### Defect formation energy and maximum gap near the Fermi level of point defects in crystals that contain sulfur

Here we look at 10 point defects in crystals that contain sulfur. For each of them the table gives the defect formation energy and maximum gap near the Fermi level, calculated with PBE in VASP.

| crystal | crystal structure | defect | defect formation energy (eV) | max. gap near the Fermi level (eV) |
|---|---|---|---|---|
| NaLuS2 | R-3m | S vacancy, cell of 27 atoms | 4.58 | 1.8 |
| Zn2CdS3 | P3m1 | Zn vacancy (site 1 of 2), cell of 23 atoms | 3.97 | 1.6 |
| MgZn5S6 | Cm | S vacancy (site 4 of 6), cell of 35 atoms | 3.58 | 2.1 |
| WS3 | P4/ncc | W vacancy, cell of 31 atoms | 3.26 | 0.3 |
| Ga2Se2S | P1 | S vacancy (site 2 of 2), cell of 29 atoms | 2.56 | 1.3 |
| WSeS | – | Se vacancy, sheet, cell of 35 atoms | 2.15 | 1.3 |
| Bi3SbTe3S3 | – | S vacancy (next to 5 Bi and 1 Sb), sheet, cell of 19 atoms | 1.65 | 0.5 |
| ZnHgS2 | Cm | Hg-on-Zn antisite (site 1 of 3), cell of 36 atoms | 1.42 | 0.4 |
| TiSn3Se2S6 | Cm | S-on-Se antisite (next to 3 Sn), cell of 24 atoms | -0.02 | 0.3 |
| Zn2Hg2SeS3 | Pmm2 | S-on-Se antisite, cell of 32 atoms | -0.05 | 0.3 |

There is a tendency in the table for the maximum gap near the Fermi level to be larger where the defect formation energy is higher. We should not read too much into this tendency. For the W vacancy in WS3 the defect formation energy is 3.26 eV and for the S vacancy in Bi3SbTe3S3 it is 1.65 eV, so the W vacancy in WS3 has the higher defect formation energy. Its maximum gap near the Fermi level, however, is smaller, at 0.3 eV against 0.5 eV.

All defects here carry no charge. Their energies are given for atoms exchanged with the pure elements.